### Results for crystals of space group P3m1: mean nearest-neighbour distance, formation energy and density

The table lists mean nearest-neighbour distance, formation energy and density for 12 crystals of space group P3m1, calculated with optB88-vdW in SIESTA 5.4.2.

\begin{tabular}{lrrr}
\hline
crystal & mean nearest-neighbour distance (Å) & formation energy (eV/atom) & density (g/cm³) \\
\hline
SnPbCO & 2.259 & 0.006 & 7.3 \\
Pb2SbAsTe5 & 3.132 & -0.214 & 6.8 \\
Al2GaSb2As & 2.604 & -0.280 & 4.3 \\
AlGaIn4As6 & 2.593 & -0.291 & 5.0 \\
Si4GeC3 & 1.978 & 0.034 & 3.3 \\
HfTi4NbC6 & 2.204 & -0.991 & 6.8 \\
Zr3Te2Se4 & 2.759 & -1.289 & 5.6 \\
Ti2PbCN2 & 2.172 & -0.846 & 7.5 \\
GePb4C3 & 2.415 & 1.233 & 8.4 \\
SiPbN2 & 1.916 & -0.281 & 7.0 \\
ZnBeSe2 & 2.312 & -0.685 & 4.7 \\
AlGaInP3 & 2.433 & -0.425 & 3.6 \\
\hline
\end{tabular}

GePb4C3 has the highest density, at 8.4 g/cm³. Si4GeC3 has the lowest, at 3.3 g/cm³. Sorting the entries by density does not produce any clear trend in mean nearest-neighbour distance. Mean density: 7.4 g/cm³ for the 5 crystals that contain lead, 4.8 g/cm³ for the remaining ones.

Some of these crystals exist only on paper, and calculations of this kind cannot show whether all of them can be made.